Listed below are the ionisation energy, electron affinity and band gap of 9 films with (010) faces. All values were obtained from calculations with HSE06 in VASP 6.6.1. Prior to these calculations, all structures were relaxed with PBEsol.

| crystal | crystal structure | film | ionisation energy (eV) | electron affinity (eV) | band gap (eV) |
|---|---|---|---|---|---|
| ZrTiO4(010) | P2/c | 11.0 Å | 6.8 | 2.4 | 4.4 |
| GeSn4Te2S3(010) | R3m | 8.3 Å | 4.8 | 3.6 | 1.2 |
| CdPdO3(010) | Cc | 21.3 Å | 7.0 | 6.9 | 0.2 |
| NaBS2(010) | P2_1/c | 8.2 Å | 5.8 | 2.6 | 3.3 |
| AgBiO2(010) | C2/m | 8.8 Å | 5.2 | 3.1 | 2.1 |
| SnSiO4(010) | Cmmm | 12.9 Å | 8.4 | 5.3 | 3.1 |
| SiGe3Br(010) | – | 13 Å, H-capped, Br at the surface | 5.8 | 4.8 | 0.9 |
| Al2In2PN3(010) | Cm | 7.0 Å | 6.0 | 4.0 | 2.1 |
| SrCl2(010) | – | 13 Å, Cl at the surface | 8.5 | 2.1 | 6.4 |

- Of the crystals listed, SrCl2(010) has the largest band gap, at 6.4 eV, and CdPdO3(010) the smallest, at 0.2 eV.
- For most entries, a larger band gap is accompanied by a smaller electron affinity.
- SnSiO4(010) and GeSn4Te2S3(010) run against this tendency. Although SnSiO4(010) has the larger band gap (3.1 eV, compared with 1.2 eV for GeSn4Te2S3(010)), its electron affinity of 5.3 eV is larger than the 3.6 eV of GeSn4Te2S3(010).